Below, 14 point defects in crystals that contain germanium are listed together with their maximum gap near the Fermi level and substitution energy, which were obtained from PBE calculations in VASP.

```
crystal    crystal structure                      defect  max. gap near the Fermi level (eV)  substitution energy (eV)
MgGeN2                  P3m1  Al-doped, cell of 36 atoms                               0.224                     -1.55
SiGe                    Pmma  Ga-doped, cell of 32 atoms                               0.290                      0.38
Si7Ge5                  P3m1  Al-doped, cell of 36 atoms                               0.528                      0.47
Si4Ge                   R-3m  Al-doped, cell of 30 atoms                               0.353                      0.70
Na2ZnGeO4               C2/m  In-doped, cell of 32 atoms                               1.498                      1.17
Ge5SnN8                 R-3m   S-doped, cell of 28 atoms                               0.666                      1.29
GeSnO4                  Cmmm  In-doped, cell of 24 atoms                               0.761                      1.82
SiGeN2O                 P2_1  In-doped, cell of 30 atoms                               3.192                      2.76
Ge3N4                  I-43d  Sb-doped, cell of 28 atoms                               0.800                      3.02
SiGe5N8                   Pm  Sb-doped, cell of 28 atoms                               1.542                      3.51
Si3Ge3N8                  Cc  Bi-doped, cell of 28 atoms                               1.216                      4.59
SiGe3O8                 P2/m  In-doped, cell of 48 atoms                               1.589                      5.14
Mg2TiGeO6                 R3  Bi-doped, cell of 40 atoms                               1.308                      5.84
Si5GeN8                   Pm  Se-doped, cell of 28 atoms                               0.984                      6.39
```

Where the maximum gap near the Fermi level is larger, the substitution energy is mostly higher too. An exception is found in In-doped SiGeN2O and Se-doped Si5GeN8: the maximum gap near the Fermi level of In-doped SiGeN2O is larger (3.192 eV against 0.984 eV), yet its substitution energy is lower (2.76 eV against 6.39 eV). For the 5 entries that contain oxygen, the mean maximum gap near the Fermi level comes to 1.670 eV. The other entries give a mean of 0.734 eV. The maximum gap near the Fermi level ranges from 0.224 eV for Al-doped MgGeN2 to 3.192 eV for In-doped SiGeN2O. Neutral defects are considered throughout, with energies referred to the pure elements as the source and sink of the exchanged atoms.